## On the volume per atom and formation energy of crystals of space group I4_1/amd

Calculated values of the volume per atom and formation energy are given below for 9 crystals of space group I4_1/amd. They were obtained with PET-OMAD-S, using UPET 0.3.1. Unlike the other quantities, the mean atomic mass follows from the formula and is not a calculated result.

```
crystal     volume per atom (Å³)  mean atomic mass (u)  formation energy (eV/atom)
MoB                        10.16                 53.38                       -0.56
ScGaN2                     10.40                 35.67                       -1.09
HfZnN2                     11.04                 67.97                       -1.06
ZrHfN2                     11.57                 74.43                       -1.96
Ta2N                       13.09                125.30                       -0.98
BaLi4N2                    14.61                 27.59                       -0.46
Cu2Te                      19.79                 84.90                        0.24
InCuSe2                    19.85                 84.08                       -0.24
BaSrAg4As4                 22.14                 95.61                       -0.47
```

- The volume per atom ranges from 10.16 Å³ for MoB to 22.14 Å³ for BaSrAg4As4.
- The volume per atom tends to be larger where the formation energy is higher.
- Comparison of MoB with ZrHfN2 shows a departure from this pattern. The formation energy of MoB is higher (-0.56 eV/atom compared with -1.96 eV/atom), whereas its volume per atom is smaller (10.16 Å³ compared with 11.57 Å³).
- A similar exception is presented by Cu2Te relative to BaSrAg4As4. The formation energy of Cu2Te is higher (0.24 eV/atom against -0.47 eV/atom), while its volume per atom is smaller, with 19.79 Å³ compared with 22.14 Å³.
- Averaged over the 5 crystals that contain nitrogen, the volume per atom amounts to 12.14 Å³. For the rest of the table the corresponding mean is 17.98 Å³.